# Minimum optical phonon frequency, elastic constant C13, elastic constant C33 and bulk modulus of crystals of three elements

For 10 crystals of three elements, the minimum optical phonon frequency, elastic constant C13, elastic constant C33 and bulk modulus were calculated at the r2SCAN level using VASP. The results are collected in the following table.

| crystal | min. optical phonon at Γ (cm⁻¹) | C13 (GPa) | C33 (GPa) | bulk modulus (GPa) |
|---|---|---|---|---|
| HfTaGe2 (P4/mmm) | 61.11 | 45.2 | 345.8 | 143.34 |
| CdCN2 (R-3m) | 197.23 | 81.5 | 269.5 | 99.01 |
| Cd3BN3 (P4/mmm) | 55.90 | 72.0 | 183.7 | 118.09 |
| MgHfO3 (R3m) | -71.25 | 75.1 | 201.3 | 133.47 |
| AlInBi2 (P-4m2) | 34.93 | 31.0 | 57.5 | 39.97 |
| InTlSe2 (I4/mcm) | 13.73 | 14.9 | 80.3 | 28.01 |
| BeSnAs2 (I-42d) | 83.73 | 44.8 | 113.3 | 68.21 |
| GaTlSb2 (P-4m2) | 10.94 | 32.3 | 66.8 | 43.08 |
| MgGeN2 (P3m1) | 165.04 | 71.3 | 293.2 | 148.96 |
| CaHgO2 (R-3m) | 115.53 | 56.9 | 263.6 | 76.40 |

The elastic constant C13 ranges from 14.9 GPa for InTlSe2 to 81.5 GPa for CdCN2. A higher bulk modulus mostly goes with a higher elastic constant C13 in this table. The trend does not hold for every pair. HfTaGe2 has the higher bulk modulus (143.34 GPa against 99.01 GPa), yet its elastic constant C13 is lower than that of CdCN2 (45.2 GPa against 81.5 GPa). A further exception is MgGeN2. Its bulk modulus is higher than that of MgHfO3 (148.96 GPa against 133.47 GPa), yet its elastic constant C13 is lower (71.3 GPa against 75.1 GPa). For the 3 entries that contain nitrogen, the elastic constant C13 averages 74.9 GPa. For all other entries it averages 42.9 GPa. A phonon frequency reported as negative in the table is an imaginary frequency. We conclude that the structure cannot be stable in the form considered.